**Volume per atom and formation energy for a set of crystals of three elements**

We calculated the volume per atom and formation energy of 10 crystals of three elements with PBE in VASP and give the results in the table. Volumes from PBE tend to be a little larger than measured ones, which makes the densities a little too low.

```
crystal,volume per atom (Å³),formation energy (eV/atom)
Sr4Te3Se (Pm-3m),36.43,-1.798
SrIn2S4 (Cccm),26.87,-1.039
Sc2BN3 (P-3m1),9.50,-0.726
LaNi4B (P6/mmm),13.08,-0.418
Mn3Co2Si3 (Cmcm),11.28,-0.400
Ta2Ni3Ge (P6_3/mmc),13.42,-0.329
Zr3AlFe8 (R3m),13.91,-0.302
Dy8Fe5C12 (C2/m),14.21,-0.210
GaInTe3 (P6_3/mmc),33.24,-0.099
TmV2Sn2 (Pbcm),20.83,-0.098
```

No crystal here has a formation energy above that of TmV2Sn2, which is -0.098 eV/atom, and none has one below that of Sr4Te3Se, which is -1.798 eV/atom. Sorted by volume per atom, the crystals show no clear pattern in their formation energies.